# How crystals of four elements compare in Poisson's ratio, elastic constant C12 and elastic constant C33

Here we compare 15 crystals of four elements by their Poisson's ratio, elastic constant C12 and elastic constant C33. Every value comes from an HSE06 calculation in the unnamed code.

| crystal | Poisson's ratio | C12 (GPa) | C33 (GPa) |
|---|---|---|---|
| AlB2SbP2 (P3m1) | 0.203 | 51 | 273.58 |
| BaSr3Sb2O (I4mm) | 0.223 | 24 | 56.89 |
| Al4Co2CuRu (I4/mmm) | 0.234 | 96 | 278.47 |
| ZnGa2SiAs4 (I-42m) | 0.235 | 50 | 116.46 |
| Ga2CuPSe2 (I-4m2) | 0.280 | 30 | 103.94 |
| Zr3Al3Cu2Rh (P-62m) | 0.284 | 90 | 183.60 |
| SrYFe2O5 (P4/mmm) | 0.289 | 171 | 192.90 |
| InSb2BrO4 (P4/mmm) | 0.289 | 121 | 89.11 |
| Zn2SiSnO6 (R3) | 0.292 | 179 | 335.17 |
| SrTiNiAs2 (I-4m2) | 0.317 | 51 | 91.72 |
| Ta2NbSiC4 (P3m1) | 0.319 | 133 | 357.66 |
| AlGaAu2O4 (R-3m) | 0.332 | 103 | 499.94 |
| NaZn2AlTe4 (I-42m) | 0.338 | 30 | 48.17 |
| InNiAuSn (P3m1) | 0.355 | 86 | 183.88 |
| HfMoSi2C4 (P3m1) | 0.416 | 116 | 411.02 |

Between BaSr3Sb2O, at 24 GPa, and Zn2SiSnO6, at 179 GPa, lie the elastic constants C12 of all the other crystals. Crystals with a higher elastic constant C33 mostly have a higher elastic constant C12 as well. The trend does not hold for AlB2SbP2 and InSb2BrO4. The elastic constant C33 of AlB2SbP2 (273.58 GPa) exceeds that of InSb2BrO4 (89.11 GPa), while the elastic constant C12 of AlB2SbP2 (51 GPa) is lower than the 121 GPa of InSb2BrO4.